Calculations with PET-OMat-S, carried out in UPET 0.3.1, provide the maximum zone-centre phonon frequency without LO shift and mean nearest-neighbour distance of the 9 crystals that contain bismuth listed below. The mean atomic mass is included for reference. It is determined by the formula, not by the calculations.

| crystal | structure | max. phonon at Γ, no LO shift (cm⁻¹) | mean atomic mass (u) | mean nearest-neighbour distance (Å) |
|---|---|---|---|---|
| TaNbBi2 | Imm2 | 198 | 172.95 | 2.885 |
| Ga2BiAs | P3m1 | 221 | 105.84 | 2.578 |
| Cd3BiSbAs2 | P-6m2 | 223 | 116.83 | 2.741 |
| Li2VBiS6 | R-3 | 345 | 46.62 | 2.389 |
| Co2BiP | P-6m2 | 349 | 89.45 | 2.400 |
| CsBiP2Se6 | P2_1 | 486 | 87.77 | 2.417 |
| ScBiN2 | C2/m | 518 | 70.49 | 2.280 |
| ScAl2BiO6 | P-3m1 | 808 | 40.39 | 1.954 |
| ScRu2BiO6 | P4/mmm | 869 | 55.21 | 2.100 |

Of the crystals in the table, ScRu2BiO6 has the highest maximum zone-centre phonon frequency without LO shift, at 869 cm⁻¹, and TaNbBi2 has the lowest, at 198 cm⁻¹. In general, crystals with a higher maximum zone-centre phonon frequency without LO shift have a smaller mean nearest-neighbour distance, although the relation is not strict. One exception is CsBiP2Se6, compared with Li2VBiS6. Although the maximum zone-centre phonon frequency without LO shift of CsBiP2Se6 is higher (486 cm⁻¹ against 345 cm⁻¹), its mean nearest-neighbour distance (2.417 Å) is larger than that of Li2VBiS6 (2.389 Å).